Below you will find 11 point defects in crystals that contain aluminium, each with its maximum gap near the Fermi level and maximum atomic spin moment. These numbers were calculated, not measured: the method is r2SCAN+D3(BJ)-ATM, and the program is the unnamed code. Keep in mind that the structures were first relaxed with r2SCAN, and only then were the values calculated with another method.

```
crystal,crystal structure,defect,max. gap near the Fermi level (eV),max. spin moment of an atom (μB)
ScAlO3,R3c,"H interstitial, cell of 71 atoms",5.3,0.087
Al3GaO6,Cm,"Al vacancy (site 2 of 3), cell of 29 atoms",3.4,0.737
Sc2AlGaO6,Cm,"Sc vacancy (6-fold site), cell of 29 atoms",3.3,0.734
TaAlO4,Pbcn,"W-doped, cell of 48 atoms",2.7,0.423
TaNbAl2O8,Pnc2,"Al vacancy (site 2 of 2), cell of 47 atoms",2.6,0.693
YAlO3,R32,"Sn-doped, cell of 40 atoms",2.4,0.150
GaAlN2,Cm,"Ga vacancy (site 1 of 3), cell of 35 atoms",2.1,0.506
Cs2AlAgCl6,Fm-3m,"Sn-doped, cell of 40 atoms",2.1,0.208
AlAgTe2,I-42d,"As-doped, cell of 32 atoms",1.5,0.221
Al3GaIn2N6,P3m1,"C-doped, cell of 36 atoms",0.9,0.399
Sr6AlGaN6,P-6,"C-doped, cell of 28 atoms",0.5,0.462
```

For this set of crystals, there is no clear link between the maximum gap near the Fermi level and the maximum atomic spin moment. We can split the table into two groups: 5 crystals that contain gallium, with a mean maximum atomic spin moment of 0.568 μB, and the rest, with a mean of 0.297 μB.